## Computed minimum direct gap and volume per atom, crystals that contain thallium

For 18 crystals that contain thallium, the minimum direct gap and volume per atom below were calculated with r2SCAN in VASP. Only the mean atomic mass is taken from the formula. The calculations do not supply it.

<table>
<tr><th>crystal</th><th>minimum direct gap (eV)</th><th>mean atomic mass (u)</th><th>volume per atom (Å³)</th></tr>
<tr><td>Tl2SnF6 (Fm-3m)</td><td>4.950</td><td>71.3</td><td>18.000</td></tr>
<tr><td>AlTlO2 (Fd-3m)</td><td>2.892</td><td>65.8</td><td>15.973</td></tr>
<tr><td>TaTlPb2O6 (Fm-3m)</td><td>2.650</td><td>89.6</td><td>14.415</td></tr>
<tr><td>TlBr (Cmcm)</td><td>2.544</td><td>142.1</td><td>34.208</td></tr>
<tr><td>TlF (rock salt)</td><td>2.365</td><td>111.7</td><td>21.481</td></tr>
<tr><td>Tl6Br5Cl (C2/m)</td><td>2.325</td><td>138.4</td><td>31.317</td></tr>
<tr><td>Tl3AsO3 (R3m)</td><td>2.236</td><td>105.2</td><td>21.019</td></tr>
<tr><td>TlCu2Br3 (Cmcm)</td><td>2.211</td><td>95.2</td><td>27.181</td></tr>
<tr><td>Tl3BiCl6 (Fm-3m)</td><td>2.188</td><td>103.5</td><td>36.000</td></tr>
<tr><td>ScTlS2 (P6_3/mmc)</td><td>2.004</td><td>78.4</td><td>23.255</td></tr>
<tr><td>TlPbBr3 (cubic perovskite)</td><td>1.962</td><td>130.3</td><td>40.512</td></tr>
<tr><td>AlTlS2 (P6_3/mmc)</td><td>1.787</td><td>73.9</td><td>20.721</td></tr>
<tr><td>InTlS2 (P6_3/mmc)</td><td>1.724</td><td>95.8</td><td>24.173</td></tr>
<tr><td>Tl3AsS3 (R3m)</td><td>1.401</td><td>112.0</td><td>27.581</td></tr>
<tr><td>GaTlS2 (I4/mcm)</td><td>1.039</td><td>84.6</td><td>23.992</td></tr>
<tr><td>AlTlCdTe4 (I-4)</td><td>0.891</td><td>122.0</td><td>34.838</td></tr>
<tr><td>NbTlC2 (P6_3mc)</td><td>0.672</td><td>80.3</td><td>16.357</td></tr>
<tr><td>Tl2HgTe4 (I-4)</td><td>0.164</td><td>160.0</td><td>37.079</td></tr>
</table>

TlPbBr3 has the largest volume per atom in the table, 40.512 Å³. TaTlPb2O6 has the smallest volume per atom, 14.415 Å³. As a tendency, the volume per atom is larger where the mean atomic mass is higher. The tendency does not hold for TaTlPb2O6 against AlTlS2. With a mean atomic mass of 89.6 u against 73.9 u, TaTlPb2O6 still has a volume per atom of 14.415 Å³, which is smaller than the 20.721 Å³ of AlTlS2. Another exception follows from TlF and TlCu2Br3. Although TlF has a higher mean atomic mass (111.7 u, against 95.2 u for TlCu2Br3), its volume per atom is smaller: 21.481 Å³ against 27.181 Å³.